Density of states near the Fermi level and net spin moment per atom for a set of crystals of four elements

We report here the density of states near the Fermi level and net spin moment per atom of 11 crystals of four elements, each calculated with r2SCAN in VASP. All calculations were performed on structures relaxed beforehand with PBEsol.

```
crystal      structure  DOS within 0.2 eV of the Fermi level (states/eV per atom)  net moment per atom (μB)
Fe2Ni2Pd5Si     P4/mmm                                                      0.887                     0.892
Ti3Co3SiGe2      P-62m                                                      0.637                     0.117
Fe3Co3PtW        P-4m2                                                      0.630                     1.293
FeSbTe2S2        P-6m2                                                      0.571                     0.317
Sr2VReS6         Fm-3m                                                      0.527                     0.000
CoCuAg2Sn2        Immm                                                      0.516                     0.203
MnCrAsP           P3m1                                                      0.488                     1.337
YGaFe3Bi         P-6m2                                                      0.455                     1.133
ZrVIrSi2         I-4m2                                                      0.394                     0.478
LaTiAl2O6        P-3m1                                                      0.342                     0.100
Ba2Mn3As2O2      I-4m2                                                      0.252                     0.499
```

MnCrAsP shows the largest net spin moment per atom in the set, 1.337 μB, and Sr2VReS6 the smallest, 0.000 μB. The density of states near the Fermi level and the net spin moment per atom do not appear to be related in any systematic way here. Separating the 4 crystals that contain iron from the rest gives mean net spin moments per atom of 0.909 μB and 0.391 μB, respectively.

Calculations of this kind do not show whether all of these crystals can be made, and some of them exist only on paper.